# Density of states near the Fermi level and maximum atomic spin moment for a set of point defects in crystals that contain copper

The table below lists the density of states near the Fermi level and maximum atomic spin moment of 7 point defects in crystals that contain copper. All values were calculated with PBEsol in VASP.

```
crystal,crystal structure,defect,DOS within 0.4 eV of the Fermi level (states/eV per atom),max. spin moment of an atom (μB)
Al2Cu,antifluorite,"Mn-doped, cell of 24 atoms",0.37,1.66
Co2Cu,P-3m1,"Zn-doped, cell of 27 atoms",0.88,1.54
MgCuSi,P-62m,16.7% Mn,0.36,2.34
NiCu3Pt,R3m,8.33% Mn,0.80,3.58
Al2Fe3Cu3,R-3m,16.7% Co,0.80,2.42
Co7Cu3,Amm2,7.14% Ni,0.93,1.60
MnCu2SnS4,I-42m,12.5% Pd,0.25,3.89
```

The highest density of states near the Fermi level in the table belongs to Co7Cu3 with 7.14% Ni, at 0.93 states/eV per atom. At the other end, MnCu2SnS4 with 12.5% Pd has the lowest density of states near the Fermi level, at 0.25 states/eV per atom. Crystals with a higher density of states near the Fermi level tend to have a smaller maximum atomic spin moment, though the trend has exceptions. NiCu3Pt with 8.33% Mn runs against this trend. Its density of states near the Fermi level is higher than that of MgCuSi with 16.7% Mn (0.80 states/eV per atom against 0.36 states/eV per atom), yet its maximum atomic spin moment is larger (3.58 μB against 2.34 μB).